The table that follows gives calculated values of density, formation energy, mean nearest-neighbour distance and maximum zone-centre phonon frequency without LO shift for 10 crystals that contain arsenic. All calculations were run in VASP with PBE.

| crystal | structure | density (g/cm³) | formation energy (eV/atom) | mean nearest-neighbour distance (Å) | max. phonon at Γ, no LO shift (cm⁻¹) |
|---|---|---|---|---|---|
| TaAs | I4_1md | 12.05 | -0.5306 | 2.625 | 250.7 |
| Al5As4P | R3m | 3.36 | -0.5111 | 2.450 | 426.5 |
| Mo2AsP | Pmc2_1 | 7.95 | -0.3860 | 2.493 | 372.8 |
| Mg2CuAsP | P3m1 | 3.88 | -0.3832 | 2.552 | 350.9 |
| GaIn4As5 | Imm2 | 5.28 | -0.2533 | 2.605 | 230.7 |
| Al3Ga2Sb4As | Imm2 | 4.51 | -0.1927 | 2.642 | 333.2 |
| ZnSnAs2 | I-42d | 5.27 | -0.1880 | 2.538 | 224.0 |
| RuAs4 | P2_1/c | 6.89 | -0.1474 | 2.455 | 275.1 |
| MgSiAs2 | P3m1 | 3.39 | -0.1450 | 2.406 | 420.7 |
| GaAs | rock salt | 6.12 | -0.0262 | 2.697 | 112.1 |

Broadly speaking, mean nearest-neighbour distance and maximum zone-centre phonon frequency without LO shift move in opposite directions: the crystals whose mean nearest-neighbour distance is larger mostly show a lower maximum zone-centre phonon frequency without LO shift. A comparison of Al3Ga2Sb4As with ZnSnAs2 runs the other way. With 2.642 Å against 2.538 Å, the mean nearest-neighbour distance of Al3Ga2Sb4As is larger, while its maximum zone-centre phonon frequency without LO shift, 333.2 cm⁻¹ against 224.0 cm⁻¹, is higher. In the case of Mg2CuAsP and RuAs4, the trend fails as well. With 2.552 Å, the mean nearest-neighbour distance of Mg2CuAsP is larger than that of RuAs4 (2.455 Å), whereas the maximum zone-centre phonon frequency without LO shift of Mg2CuAsP, at 350.9 cm⁻¹, is higher than the 275.1 cm⁻¹ of RuAs4.

Calculated with PBE, volumes are usually slightly above the measured values and densities slightly below them.